I've put the maximum atomic spin moment and gap between filled and empty levels of 8 point defects in crystals that contain zinc into the table below. The figures come from DD-RSH-CAM calculations run in the unnamed code. The structures had already been relaxed with r2SCAN before any of these calculations.

| crystal | crystal structure | defect | max. spin moment of an atom (μB) | gap between filled and empty levels (eV) |
|---|---|---|---|---|
| ZnS | P6_3mc | Mn-doped, cell of 36 atoms | 4.55 | 3.91 |
| Cu2ZnSnS4 | I-4 | Mn-doped, cell of 32 atoms | 4.53 | 1.62 |
| ScZn3GaO6 | R3m | Zn vacancy (site 3 of 3), cell of 32 atoms | 0.83 | 2.30 |
| TiZnO3 | R-3 | In-doped, cell of 40 atoms | 0.70 | 2.22 |
| ZnWO4 | P2/c | Ag-doped, cell of 24 atoms | 0.65 | 3.04 |
| ZnAlNO | Pmc2_1 | As-doped, cell of 32 atoms | 0.35 | 1.84 |
| Zn2GaNO2 | Cmc2_1 | Pb-doped, cell of 36 atoms | 0.23 | 0.71 |
| ZnSiN2 | Pna2_1 | Sb-doped, cell of 32 atoms | 0.22 | 1.59 |

The gap between filled and empty levels ranges from 0.71 eV for Pb-doped Zn2GaNO2 up to 3.91 eV for Mn-doped ZnS. If you compare two crystals, the one with the larger maximum atomic spin moment usually has the larger gap between filled and empty levels as well. Mn-doped Cu2ZnSnS4 has a larger maximum atomic spin moment than Ag-doped ZnWO4 (4.53 μB against 0.65 μB), but its gap between filled and empty levels, 1.62 eV, is smaller than that of Ag-doped ZnWO4, 3.04 eV.